For 8 crystals of space group I4mm that contain silicon, the elastic constant C12, density, lattice parameter a and minimum optical phonon frequency were calculated with SevenNet-l3i5, using SevenNet 0.13.0, and the results are collected in the following table.

```
crystal    C12 (GPa)  density (g/cm³)  a (Å)  min. optical phonon at Γ (cm⁻¹)
HfTaNbSi3      207.2             8.33   3.69                               34
TiTaNbSi3      212.1             6.56   3.65                               46
CeNi2SiGe       69.9             7.40   4.09                               62
CoNiIrSi6      120.9             6.38   3.77                               91
CoNiRuSi6      141.2             5.21   3.74                              119
CoNiMoSi6      152.2             5.03   3.65                              123
VCoNiSi6       160.4             4.50   3.66                              137
WSiGe          235.1            10.86   3.29                              157
```

On the whole, the crystals with the larger lattice parameter a are those with the lower elastic constant C12. An exception is HfTaNbSi3. Its lattice parameter a of 3.69 Å exceeds the 3.65 Å of CoNiMoSi6, but its elastic constant C12, 207.2 GPa, is higher than that of CoNiMoSi6, 152.2 GPa.